I computed the surface energy, work function and density of states near the Fermi level of 16 films that contain silver at the r2SCAN level with GPAW, and the table below summarizes the values.

<table>
<tr><th>crystal</th><th>crystal structure</th><th>film</th><th>surface energy (J/m²)</th><th>work function (eV)</th><th>DOS within 0.2 eV of the Fermi level (states/eV per atom)</th></tr>
<tr><td>AgAu3(111)</td><td>Cu3Au type</td><td>7.0 Å</td><td>0.908</td><td>5.038</td><td>0.464</td></tr>
<tr><td>AgW3(010)</td><td>Immm</td><td>8.8 Å</td><td>2.583</td><td>4.963</td><td>0.779</td></tr>
<tr><td>CuAg(11-20)</td><td>R-3m</td><td>9.6 Å</td><td>1.155</td><td>4.129</td><td>0.278</td></tr>
<tr><td>LiAg(110)</td><td>CsCl type</td><td>4.4 Å</td><td>0.655</td><td>3.336</td><td>0.300</td></tr>
<tr><td>Al3Cu2Ag(110)</td><td>P2/m</td><td>9.5 Å</td><td>0.793</td><td>4.349</td><td>0.227</td></tr>
<tr><td>InAgSn(11-20)</td><td>P3m1</td><td>6.9 Å</td><td>0.411</td><td>4.123</td><td>0.305</td></tr>
<tr><td>Al5Ag(100)</td><td>C2/m</td><td>7.0 Å</td><td>0.888</td><td>4.018</td><td>0.476</td></tr>
<tr><td>ScAgGe(10-10)</td><td>P-62m</td><td>13.8 Å</td><td>1.426</td><td>3.799</td><td>0.376</td></tr>
<tr><td>NiCu2Ag(110)</td><td>P4mm</td><td>7.6 Å</td><td>1.550</td><td>4.612</td><td>0.596</td></tr>
<tr><td>CaAg(001)</td><td>Cmcm</td><td>4.6 Å</td><td>0.722</td><td>3.087</td><td>0.354</td></tr>
<tr><td>InNiAg(11-20)</td><td>P3m1</td><td>4.4 Å</td><td>0.947</td><td>4.401</td><td>0.609</td></tr>
<tr><td>Cu2Ag(10-10)</td><td>P-3m1</td><td>4.7 Å</td><td>1.323</td><td>4.490</td><td>0.383</td></tr>
<tr><td>ZrAg(110)</td><td>P4/nmm</td><td>9.7 Å</td><td>1.598</td><td>4.178</td><td>0.711</td></tr>
<tr><td>Al3CuAg(11-20)</td><td>P3m1</td><td>8.4 Å</td><td>0.901</td><td>4.488</td><td>0.287</td></tr>
<tr><td>NiAg2Sn(100)</td><td>P4/nmm</td><td>6.3 Å</td><td>1.037</td><td>4.483</td><td>0.595</td></tr>
<tr><td>Ti2Ag2SiGe(100)</td><td>Pmn2_1</td><td>5.7 Å</td><td>1.643</td><td>4.343</td><td>0.646</td></tr>
</table>

I obtain the highest surface energy for AgW3(010), with 2.583 J/m², and the lowest for InAgSn(11-20), with 0.411 J/m². Looking at the densities of states near the Fermi level and surface energies together, a higher density of states near the Fermi level is mostly accompanied by a higher surface energy. This does not hold for Al5Ag(100) and CuAg(11-20). Although the density of states near the Fermi level of Al5Ag(100) is higher (0.476 states/eV per atom compared with 0.278 states/eV per atom), its surface energy of 0.888 J/m² is lower than the 1.155 J/m² of CuAg(11-20).